### Scandium vacancies: maximum shift of a host atom and outward shift of the neighbours

For 8 scandium vacancies, the table gives the maximum shift of a host atom and outward shift of the neighbours as obtained from PBEsol calculations carried out with VASP.

```
crystal    crystal structure                                      defect  max. shift of a host atom (Å)  mean outward shift of neighbours (Å)
YSc3In2N6               Pmm2  Sc vacancy (site 3 of 3), cell of 23 atoms                           0.25                                  0.20
Sc5Si3              P6_3/mcm  Sc vacancy (8-fold site), cell of 31 atoms                           0.16                                 -0.01
Sc3C2F                 P-3m1  Sc vacancy (6-fold site), cell of 23 atoms                           0.09                                  0.08
YSc4N5                  C2/m  Sc vacancy (site 1 of 2), cell of 29 atoms                           0.23                                  0.18
Mg2Sc               P6_3/mmc                Sc vacancy, cell of 23 atoms                           0.04                                 -0.02
Sc4In3N7                 R3m  Sc vacancy (site 3 of 4), cell of 41 atoms                           0.17                                  0.16
ScZrCu2               P4/mmm                Sc vacancy, cell of 31 atoms                           0.16                                  0.13
YSc4In2N7                 Cm  Sc vacancy (site 4 of 4), cell of 27 atoms                           0.21                                  0.18
```

The outward shift of the neighbours and the maximum shift of a host atom go roughly hand in hand: a larger outward shift of the neighbours usually comes with a larger maximum shift of a host atom. The Sc vacancy in Sc3C2F and the Sc vacancy in Sc5Si3 go against this trend. The Sc vacancy in Sc3C2F has the larger outward shift of the neighbours of the two (0.08 Å against -0.01 Å), yet its maximum shift of a host atom, 0.09 Å, is smaller than that of the Sc vacancy in Sc5Si3, 0.16 Å. The largest outward shift of the neighbours in the table belongs to the Sc vacancy in YSc3In2N6 (0.20 Å), the smallest to the Sc vacancy in Mg2Sc (-0.02 Å). Among the entries, 4 crystals contain nitrogen. Their outward shift of the neighbours averages 0.18 Å, while the others average 0.04 Å.